Calculated shear modulus and elastic constant C13 of crystals that contain gallium

The table lists the shear modulus and elastic constant C13 of 14 crystals that contain gallium, all calculated with PBEsol in VASP 6.6.1.

```
crystal     structure  shear modulus (GPa)  C13 (GPa)
Ga2TeS2        I4_1md                 19.9       13.4
Li5GaTeN2      P4/mmm                 22.7       22.6
GaInSb2           R3m                 23.5       26.6
AlGa2InSb4        R3m                 26.4       27.1
Al2GaSb2As       P3m1                 29.3       30.8
Ga2BSb3          P3m1                 37.7       31.7
Ga2HgS4           I-4                 22.9       34.2
GaInSbP          P4mm                 13.4       37.6
Al2GaSbP2       I-4m2                 39.3       53.7
Ga5SbP4         I-4m2                 46.7       53.8
AlGa2As2N       I-4m2                 46.2       67.4
GaSiO3          P-31m                 74.5       69.8
Hf2GaC       P6_3/mmc                107.8       79.1
YSc2GaN4         R-3m                102.0       99.9
```

As a rule, though not without exceptions, a higher elastic constant C13 goes with a higher shear modulus in this table. GaInSbP and GaInSb2 go against the tendency. With 37.6 GPa against 26.6 GPa, the elastic constant C13 of GaInSbP is higher, while its shear modulus, 13.4 GPa, is lower than that of GaInSb2, 23.5 GPa.